I run r2SCAN calculations in VASP for 10 crystals that contain iron, and the table shows the resulting band gap on the k-point mesh and net spin moment per atom. I relaxed the crystal structures beforehand with PBE+U, a different method from the one behind these values. Gaps under 0.1 eV are given as zero.

\begin{tabular}{lrr}
\hline
crystal & gap on the k-point mesh (eV) & net moment per atom (μB) \\
\hline
LiMn3Fe4O12 (Im-3) & 0.0 & 1.500 \\
InFeF6 (P4\_2nm) & 2.8 & 0.625 \\
Li4TiFe3O8 (C2/m) & 0.0 & 0.324 \\
YFeGeO5 (P1) & 1.3 & 0.208 \\
Li5Mn5Fe2O12 (C2) & 0.0 & 0.167 \\
NaLiFe2F7 (Imma) & 0.0 & 0.047 \\
Ba3VFeO7 (I4mm) & 0.0 & 0.000 \\
LaYFe2O6 (Pmc2\_1) & 1.8 & 0.000 \\
FeCu5O4 (Aea2) & 0.6 & 0.000 \\
V2Al2Fe2O9 (P2) & 0.9 & 0.000 \\
\hline
\end{tabular}

The mean band gap on the k-point mesh is 0.0 eV among the crystals that contain lithium (there are 4) and 1.2 eV among the others. Here the net spin moment per atom and the band gap on the k-point mesh seem unrelated, at least in any way the table makes clear.